## Table of maximum zone-centre phonon frequency without LO shift, Young's modulus, bulk modulus and formation energy for crystals of space group Pmmm

The table lists the maximum zone-centre phonon frequency without LO shift, Young's modulus, bulk modulus and formation energy of 13 crystals of space group Pmmm, calculated with MACE-MPA-0 in MACE.

| crystal | max. phonon at Γ, no LO shift (cm⁻¹) | Young's modulus (GPa) | bulk modulus (GPa) | formation energy (eV/atom) |
|---|---|---|---|---|
| FeCoPt2 | 207.25 | 249.26 | 214 | -0.1724 |
| Fe2Ni3Pt3 | 227.44 | 239.90 | 213 | -0.1879 |
| MnFe3Ni5Pt3 | 255.30 | 240.47 | 205 | -0.1752 |
| Ni2PdPt | 220.43 | 212.96 | 199 | -0.0404 |
| Ta2AgAu | 163.02 | 152.63 | 183 | 0.1559 |
| BaSrZrRuO6 | 713.77 | 177.31 | 158 | -2.6299 |
| Fe3NiSi8 | 327.07 | 87.50 | 152 | -0.3378 |
| Ti3TaSi4 | 378.04 | 153.33 | 148 | -0.4597 |
| ZrTaSiGe | 280.18 | 148.77 | 147 | -0.3160 |
| Ti3VSi4 | 379.13 | 131.22 | 138 | -0.4685 |
| Al6Cu5Rh | 332.75 | 100.83 | 133 | -0.3399 |
| Al7Cu4Ru | 434.01 | 132.48 | 106 | -0.1492 |
| Al7Pt | 320.96 | 76.10 | 103 | -0.2238 |

The formation energy is highest for Ta2AgAu and lowest for BaSrZrRuO6, at 0.1559 eV/atom and -2.6299 eV/atom respectively. A higher formation energy mostly goes with a lower maximum zone-centre phonon frequency without LO shift in these crystals. An exception is Al7Cu4Ru: its formation energy is higher than that of ZrTaSiGe (-0.1492 eV/atom against -0.3160 eV/atom), yet its maximum zone-centre phonon frequency without LO shift is higher (434.01 cm⁻¹ against 280.18 cm⁻¹).